### The minimum direct gaps of crystals of space group R3

In this section we turn to 8 crystals of space group R3, whose minimum direct gaps were calculated with HSEsol using the unnamed plane-wave code and are set out in the table below. Before these calculations were made, the structures had been relaxed with a different method, PBEsol. Unlike the other columns, the mean atomic mass requires no calculation of this kind, since it is fixed by the formula alone.

```
crystal       minimum direct gap (eV)  mean atomic mass (u)
Cu6Hg3As4S12                      1.3                  66.7
GaIn3O6                           3.0                  51.0
InNi2SbO6                         2.6                  45.0
Zn3TeO6                           3.1                  42.0
ScAl2BiO6                         4.1                  40.4
InNi2AsO6                         2.6                  40.3
InNi2PO6                          3.4                  35.9
ScAl2SbO6                         3.9                  31.7
```

The minimum direct gaps range from 1.3 eV for Cu6Hg3As4S12 up to 4.1 eV for ScAl2BiO6. The mean atomic mass and the minimum direct gap tend to run in opposite directions: where the mean atomic mass is higher, the minimum direct gap is mostly smaller. Compare Zn3TeO6 and InNi2AsO6. Although the mean atomic mass of Zn3TeO6 is higher (42.0 u against 40.3 u), its minimum direct gap (3.1 eV) is larger than the 2.6 eV of InNi2AsO6. Although the mean atomic mass of ScAl2BiO6 (40.4 u) is close to that of InNi2AsO6 (40.3 u), the two are clearly apart in minimum direct gap, with 4.1 eV against 2.6 eV.